We calculated the Young's modulus, density and elastic constant C12 of 12 crystals of space group Fm-3m with PBEsol, using VASP. The table shows the results.

\begin{tabular}{lrrr}
\hline
crystal & Young's modulus (GPa) & density (g/cm³) & C12 (GPa) \\
\hline
Cs2PtI6 & 15.31 & 5.652 & 8.4 \\
K2InAgCl6 & 25.10 & 3.155 & 22.1 \\
Li3Au & 29.91 & 6.039 & 36.4 \\
Ca3Al & 40.22 & 2.033 & 23.4 \\
Au7W & 62.11 & 19.267 & 186.2 \\
HfVF6 & 95.53 & 4.363 & 13.4 \\
Mg2Sc6N & 103.65 & 2.976 & 49.7 \\
Sr2YFeO6 & 162.08 & 5.394 & 89.5 \\
Ba2YTaO6 & 217.48 & 7.098 & 73.3 \\
Sr2TaGaO6 & 247.15 & 7.065 & 117.0 \\
SrTi2PbO6 & 270.16 & 6.762 & 115.9 \\
Sr2HfGeO6 & 272.98 & 7.095 & 107.5 \\
\hline
\end{tabular}

As a tendency, the density increases with the elastic constant C12, so crystals with a higher elastic constant C12 mostly show a higher density. The tendency does not hold for Mg2Sc6N and Cs2PtI6. Although the elastic constant C12 of Mg2Sc6N is higher (49.7 GPa against 8.4 GPa), its density is lower (2.976 g/cm³ against 5.652 g/cm³). The density of Au7W, 19.267 g/cm³, is the highest value in the table, and that of Ca3Al, 2.033 g/cm³, is the lowest.